For 10 crystals that contain phosphorus, the densities of states near the Fermi level were computed with PBE in CP2K 2026.2, and the results appear in the table. No calculation was needed for the mean atomic mass, which followed from each formula.

```
crystal    structure  mean atomic mass (u)  DOS within 0.2 eV of the Fermi level (states/eV per atom)
Al4Bi2SbP       P3m1                    85                                                       0.05
GaIn4As4P       I4mm                    86                                                       0.56
WP         NiAs type                   107                                                       0.39
WP          wurtzite                   107                                                       0.66
Cu3AsP          Cmme                    59                                                       0.54
WP           WC type                   107                                                       0.39
TaNb2P3        P-6m2                    77                                                       0.23
NbPS            Immm                    52                                                       0.60
Pt2P          P4/nmm                   140                                                       0.66
SrPbP          P-6m2                   109                                                       0.35
```

The mean atomic masses did not follow the densities of states near the Fermi level in any evident way.